All values in this table were calculated with PBE, using Quantum ESPRESSO. It covers the formation energy, lattice parameter a and band gap of 7 crystals of space group Fmm2 that contain sulfur.

\begin{tabular}{lrrr}
\hline
crystal & formation energy (eV/atom) & a (Å) & band gap (eV) \\
\hline
K2Sr8Si3S5 & -0.998 & 12.18 & 0.000 \\
Rb2Sr8Si3S5 & -0.970 & 12.18 & 0.000 \\
Cs2Sr8Si3S5 & -0.949 & 12.12 & 0.000 \\
K3PSe2S2 & -0.933 & 10.18 & 2.139 \\
Na3PSe2S2 & -0.826 & 9.76 & 1.598 \\
MgZnCd2Se2S2 & -0.824 & 8.30 & 1.237 \\
ZnCd3Se2S2 & -0.651 & 8.38 & 0.787 \\
\hline
\end{tabular}

Crystals with a higher formation energy generally had a smaller lattice parameter a. The trend did not hold for ZnCd3Se2S2 compared with MgZnCd2Se2S2. Although ZnCd3Se2S2 had the higher formation energy (-0.651 eV/atom versus -0.824 eV/atom), its lattice parameter a (8.38 Å) was larger than that of MgZnCd2Se2S2 (8.30 Å).